Calculated minimum direct gaps for crystals of space group R3

Calculations with PBE in SIESTA gave the minimum direct gaps listed here. The table holds 10 crystals of space group R3. The structures used here come from an earlier relaxation with PBEsol. Unlike the other columns, the mean atomic mass is not computed. The formula gives it.

| crystal | mean atomic mass (u) | minimum direct gap (eV) |
|---|---|---|
| TaNbAg2O6 | 58.6 | 1.747 |
| AlBiO3 | 56.8 | 2.746 |
| YAl3O6 | 26.6 | 5.117 |
| In3BiO6 | 64.9 | 2.333 |
| In3AsO6 | 51.5 | 2.203 |
| V3Al3N8 | 24.7 | 0.349 |
| In3SbO6 | 56.2 | 1.727 |
| LaAlO3 | 42.8 | 4.193 |
| Li7NbO6 | 17.0 | 4.017 |
| Li2Nb2S3O3 | 34.4 | 0.996 |

The largest minimum direct gap in the table belongs to YAl3O6. The smallest belongs to V3Al3N8. In this table, minimum direct gap and mean atomic mass show no clear relation. Consider In3AsO6 2.203 eV, In3SbO6 1.727 eV, In3BiO6 2.333 eV. Here the minimum direct gap changes direction along the group.